Calculated values, r2SCAN in the unnamed code: bulk moduli for 9 crystals of two elements, one row per crystal. Unlike the other columns, the mean atomic mass is not computed but read off the formula.

```
crystal           mean atomic mass (u)  bulk modulus (GPa)
SiRh (P2_13)                     65.50                 246
FeNi (R-3m)                      57.27                 185
SiRh (Pnma)                      65.50                 203
VIr3 (Pm-3m)                    156.90                 348
PrSi2 (I4_1/amd)                 65.69                  70
NbO2 (P4_2/mnm)                  41.63                 257
NbRu (Cmmm)                      96.99                 231
GdPd3 (Pm-3m)                   119.13                 136
NdN (rock salt)                  79.12                 139
```

In these crystals the bulk modulus and the mean atomic mass look unrelated. VIr3 has the highest bulk modulus in the table (348 GPa), and PrSi2 has the lowest bulk modulus (70 GPa).